Computed band gap, layer spacing and mean nearest-neighbour distance across sheets that contain bromine

Calculations with PBE+D3(BJ) in VASP give the band gap, layer spacing and mean nearest-neighbour distance of 18 sheets that contain bromine, collected in the table below.

| crystal | form | band gap (eV) | layer spacing (Å) | mean nearest-neighbour distance (Å) |
|---|---|---|---|---|
| PtBrCl | turned 180°, Br over Pt | 0.000 | 5.43 | 2.57 |
| PtPBr | 2 layers | 0.829 | 6.04 | 2.48 |
| MoAsBr | 4 layers | 0.000 | 6.51 | 2.57 |
| NbBrN | turned 180°, Br over N | 0.000 | 5.89 | 2.28 |
| TaAsBr | 3 layers | 0.000 | 6.32 | 2.61 |
| ZrBrN | parallel, Br over Zr | 1.561 | 9.76 | 2.39 |
| VAsBr | parallel, As over a hollow | 0.000 | 6.24 | 2.51 |
| NiBr2 | parallel, Br over a deeper Br | 0.672 | 6.05 | 2.53 |
| CdIBr | 2 layers | 2.197 | 6.58 | 2.88 |
| NiBrCl | turned 180°, Cl over Br | 0.383 | 6.39 | 2.44 |
| Cd3HgBr3Cl5 | 2 layers | 2.549 | 6.08 | 2.70 |
| In2BrClO2 | 2 layers | 2.089 | 8.44 | 2.31 |
| NaBiAsBr | 2 layers | 0.000 | 7.62 | 2.76 |
| GaCBr | parallel, Br over C | 0.000 | 10.19 | 2.07 |
| Zn2AsBr | parallel, Br over As | 0.000 | 7.26 | 2.45 |
| Cd2AsBr | 4 layers | 0.000 | 7.13 | 2.64 |
| LaBr2 | 2 layers | 0.000 | 6.88 | 3.04 |
| ScVAs2Br2 | 2 layers | 0.539 | 6.15 | 2.51 |

In this table, mean nearest-neighbour distance and layer spacing show no clear relation to each other.